Here we have 6 crystals of space group Cm that contain sulfur. Their minimum direct gaps were computed with LDA, using GPAW 26.7.0. The crystal structures had been relaxed beforehand, using r2SCAN+rVV10. The mean atomic mass in the table is not a calculated result: it follows directly from the chemical formula.

| crystal | mean atomic mass (u) | minimum direct gap (eV) |
|---|---|---|
| W2Te3S | 130.4 | 1.00 |
| Mo4Te4Se3S | 96.9 | 0.98 |
| Mo2Te3S | 101.1 | 0.97 |
| HfSn2Se3S3 | 83.2 | 0.61 |
| ZrSn2Se3S3 | 73.5 | 0.52 |
| GeSn2Se3S3 | 71.5 | 0.49 |

The minimum direct gap and the mean atomic mass move in the same direction for most of these crystals, with a larger minimum direct gap generally meaning a higher mean atomic mass. The tendency does not hold for Mo4Te4Se3S and Mo2Te3S. The minimum direct gap is 0.98 eV for Mo4Te4Se3S and 0.97 eV for Mo2Te3S, while the mean atomic mass is 96.9 u and 101.1 u respectively, so the mean atomic mass of Mo4Te4Se3S is lower. At one end of the minimum direct gap range we find W2Te3S with 1.00 eV, and at the other end GeSn2Se3S3 with 0.49 eV.